# Band gap and ionisation energy of single layers that contain nitrogen

This page collects 10 single layers that contain nitrogen together with their band gap and ionisation energy, which we calculated with PBE using VASP.

```
crystal,band gap (eV),ionisation energy (eV)
Ga2NCl,2.146,5.720
Ge2IN,0.895,5.141
B4P3N,1.519,5.268
TiBrN,0.591,6.299
AsN,1.909,5.095
Al3BN4,2.946,5.348
GaAlN2,2.621,5.299
B2PN,1.731,4.902
GaAl3N4,2.779,5.305
Al2BN3,3.228,5.313
```

In this table the ionisation energy and the band gap show no clear relation to each other. TiBrN shows the highest ionisation energy in this set, 6.299 eV, and B2PN the lowest, 4.902 eV. A similar ionisation energy does not guarantee a similar band gap, as B4P3N and GaAlN2 show. Their ionisation energy values are 5.268 eV and 5.299 eV, but their band gap values are 1.519 eV and 2.621 eV.